This page gathers volume per atom and density for 14 crystals that contain nitrogen. None of these numbers are measured. They come from PBEsol calculations run in VASP. The mean atomic mass column is not computed by the method. It is fixed by the formula of each crystal.

```
crystal              volume per atom (Å³)  density (g/cm³)  mean atomic mass (u)
Al2In4As3N3 (P3m1)                 19.414            5.560                  65.0
Al2In4As3N3 (Pmm2)                 19.117            5.646                  65.0
Sr2TiN2Cl2 (I4/mmm)                17.779            4.297                  46.0
Y5AlN6 (P-6m2)                     15.820            4.859                  46.3
ZrTiSi2N4O2 (P1)                   14.343            3.280                  28.3
Sr2HfSnN4 (C2/m)                   14.242            7.702                  66.1
ZrTiVN (P-6m2)                     13.943            6.075                  51.0
Sr2HfTiN4 (C2/m)                   13.266            7.160                  57.2
Ge2SiN4 (P2_1/m)                   11.701            4.650                  32.8
TaNbCN (P31m)                      10.952           11.366                  75.0
MnFe3N (Pm-3m)                     10.557            7.439                  47.3
TaNb2N3 (P-3m1)                    10.501           10.774                  68.1
ZrTi3Nb2N6 (P4/mmm)                10.184            6.858                  42.1
Nb3Ru3CN5 (P4mm)                   10.104            9.093                  55.3
```

The largest volume per atom in the table belongs to Al2In4As3N3 (P3m1) (19.414 Å³). The smallest volume per atom belongs to Nb3Ru3CN5 (10.104 Å³). On the whole, a larger volume per atom goes with a lower density in this table. Expect some exceptions.

Compare Al2In4As3N3 (P3m1) with ZrTiSi2N4O2: Al2In4As3N3 (P3m1) has a larger volume per atom (19.414 Å³ versus 14.343 Å³), and still its density of 5.560 g/cm³ is higher than the 3.280 g/cm³ of ZrTiSi2N4O2. The larger volume per atom of Al2In4As3N3 (P3m1) would by itself make it less dense than ZrTiSi2N4O2. It is denser all the same, because its atoms are heavier on average: 65.0 u compared with 28.3 u.